# Table of density of states near the Fermi level, degree of spin polarisation near the Fermi level, maximum atomic spin moment and formation energy for crystals of space group I4/mmm

Calculations with BEEF-vdW in VASP give the density of states near the Fermi level, degree of spin polarisation near the Fermi level, maximum atomic spin moment and formation energy listed below for 6 crystals of space group I4/mmm.

```
crystal   DOS within 0.2 eV of the Fermi level (states/eV per atom)  degree of spin polarisation (%)  max. spin moment of an atom (μB)  formation energy (eV/atom)
Fe2NiPt5                                                        1.0                             51.7                              3.21                      −0.187
Fe2PdPt5                                                        1.1                             42.8                              3.27                      −0.179
Ti3Co4                                                          1.1                             41.7                              1.38                      −0.181
Fe2CoPt5                                                        0.8                             40.5                              3.17                      −0.179
MnFe2Pt5                                                        0.8                             33.3                              3.81                      −0.231
Ti3Cu4                                                          0.5                              3.1                              0.34                      −0.113
```

The formation energy broadly runs against the maximum atomic spin moment: where the maximum atomic spin moment is larger, the formation energy is mostly lower. An exception is found in Fe2PdPt5 and Ti3Co4: although the maximum atomic spin moment of Fe2PdPt5 is larger (3.27 μB against 1.38 μB), its formation energy is higher than that of Ti3Co4 (−0.179 eV/atom against −0.181 eV/atom). The formation energy ranges from −0.231 eV/atom for MnFe2Pt5 to −0.113 eV/atom for Ti3Cu4.